## Lattice parameter c and band gap for a set of crystals of space group P2_1/c that contain bismuth

Here are the lattice parameter c and band gap for 6 crystals of space group P2_1/c that contain bismuth. All values were calculated with PBE, using VASP.

\begin{tabular}{lrr}
\hline
crystal & c (Å) & band gap (eV) \\
\hline
CoAgBi4 & 6.6594 & 0.00 \\
Sr2Bi2O5 & 6.4081 & 2.21 \\
Ba2Bi2O5 & 6.3795 & 2.13 \\
Ca2Bi2O5 & 6.3463 & 2.07 \\
Pb2Bi2O5 & 6.3353 & 2.24 \\
PdBi & 5.7565 & 0.00 \\
\hline
\end{tabular}

Knowing the band gap of one of these crystals doesn't tell you much about its lattice parameter c. No uniform trend of the band gap accompanies the steps down the group in Ca2Bi2O5 2.07 eV, Sr2Bi2O5 2.21 eV, Ba2Bi2O5 2.13 eV.